Results for crystals that contain indium: formation energy, density of states near the Fermi level, density and volume per atom

This table contains 15 crystals that contain indium together with their formation energy, density of states near the Fermi level, density and volume per atom. None of the values were taken from elsewhere, since I calculated all of them with PBE in VASP.

| crystal | formation energy (eV/atom) | DOS within 0.2 eV of the Fermi level (states/eV per atom) | density (g/cm³) | volume per atom (Å³) |
|---|---|---|---|---|
| GaIn2As2N (Imm2) | -0.0254 | 0.1 | 5.720 | 22.41 |
| In4SbAs2N (Pm) | 0.0120 | 0.1 | 5.715 | 27.05 |
| In3B5C (Amm2) | 0.4345 | 0.2 | 5.795 | 13.07 |
| Be4InAu3 (R3) | 0.0202 | 0.2 | 11.169 | 13.79 |
| GaIn3Br3 (Pm-3m) | -0.5216 | 0.3 | 4.942 | 31.38 |
| InCu4Ge (P-6m2) | 0.1244 | 0.3 | 8.246 | 14.82 |
| InAg4Ge (P-6m2) | 0.0841 | 0.3 | 8.912 | 19.22 |
| InCuSn (I4/mmm) | 0.0611 | 0.4 | 7.428 | 22.14 |
| InAuSn2 (P-3m1) | -0.0818 | 0.4 | 8.265 | 27.59 |
| In2Cu2Bi (P3m1) | 0.1030 | 0.4 | 8.510 | 22.08 |
| LaAlInAu3 (P2/m) | -0.5865 | 0.5 | 11.158 | 21.62 |
| In2SbAs3 (P-6m2) | 0.0631 | 0.5 | 6.471 | 24.64 |
| Sr2LuIn (Heusler) | -0.0046 | 0.6 | 5.379 | 35.89 |
| In4SbAs3 (Cmmm) | -0.0154 | 0.6 | 6.660 | 25.11 |
| VIn2CS (P-6m2) | 0.2002 | 0.6 | 5.524 | 19.52 |

The volume per atom ranges from 13.07 Å³ for In3B5C to 35.89 Å³ for Sr2LuIn. In general I found that a larger volume per atom goes together with a lower formation energy, but not in every case. An example that breaks the pattern is In4SbAs2N compared with LaAlInAu3. Its volume per atom (27.05 Å³) is larger than that of LaAlInAu3 (21.62 Å³), and still its formation energy (0.0120 eV/atom) is higher than the -0.5865 eV/atom of LaAlInAu3.